# Results for crystals of the CsCl type: density, density of states near the Fermi level, maximum atomic spin moment and volume per atom

For 6 crystals of the CsCl type, I calculated the density, density of states near the Fermi level, maximum atomic spin moment and volume per atom with TPSS, using VASP. The values are collected below.

```
crystal  density (g/cm³)  DOS within 0.2 eV of the Fermi level (states/eV per atom)  max. spin moment of an atom (μB)  volume per atom (Å³)
IrRu               16.67                                                        1.5                              0.96                14.608
TiAu               11.82                                                        1.0                              0.74                17.192
CoRu               10.82                                                        1.5                              1.47                12.282
FeCo                8.52                                                        0.7                              2.77                11.182
MnCo                8.37                                                        0.8                              2.80                11.300
TiCo                6.84                                                        0.8                              1.00                12.972
```

As a rule, though not without exceptions, a larger volume per atom goes together with a smaller maximum atomic spin moment in this table. This does not hold for MnCo and FeCo. Although the volume per atom of MnCo is larger (11.300 Å³ compared with 11.182 Å³), its maximum atomic spin moment is larger (2.80 μB compared with 2.77 μB). The maximum atomic spin moment ranges from 0.74 μB for TiAu to 2.80 μB for MnCo.